This table holds formation energy and minimum optical phonon frequency for 15 crystals that contain selenium. The values come from PET-OMat-S calculations in UPET.

```
crystal            formation energy (eV/atom)  min. optical phonon at Γ (cm⁻¹)
Mg4CdSe4S (Imm2)                       -1.142                               42
TiSe (NiAs type)                       -1.091                              165
ZnBe3SeS3 (R3m)                        -0.887                               70
Mg5Hg3Se4S4 (R3m)                      -0.881                               16
BaTiH2Se2 (Pmm2)                       -0.840                               79
Cd2SeS (R3m)                           -0.628                               38
Ga2Se2S (Imm2)                         -0.607                               83
LiCdAgSiSe4 (I-4)                      -0.598                               40
AlGaCu2Se4 (I-4)                       -0.548                               58
TaWSe8 (P422)                          -0.344                               26
ZnPb2Te2Se (I4mm)                      -0.330                              -94
Bi2Sb2Te3Se3 (Cm)                      -0.226                               33
Hg8Se3S5 (P3m1)                        -0.143                               14
Ge4Te2SeS (P2/m)                       -0.116                             -119
Au2Ge2Se5 (P-3m1)                      -0.054                              -71
```

The formation energy is highest for Au2Ge2Se5 (-0.054 eV/atom) and lowest for Mg4CdSe4S (-1.142 eV/atom). The formation energy tends to be lower where the minimum optical phonon frequency is higher. One exception: AlGaCu2Se4 has a higher minimum optical phonon frequency than Mg5Hg3Se4S4 (58 cm⁻¹ against 16 cm⁻¹), while its formation energy is higher (-0.548 eV/atom against -0.881 eV/atom). The tendency also fails for Ga2Se2S and Mg4CdSe4S. Although the minimum optical phonon frequency of Ga2Se2S is higher (83 cm⁻¹ against 42 cm⁻¹), its formation energy is higher (-0.607 eV/atom against -1.142 eV/atom for Mg4CdSe4S). Mean formation energy: -0.224 eV/atom for the 3 crystals that contain tellurium, -0.647 eV/atom for the rest. Imaginary frequencies are listed as negative values. Any such value means the structure is not stable as given.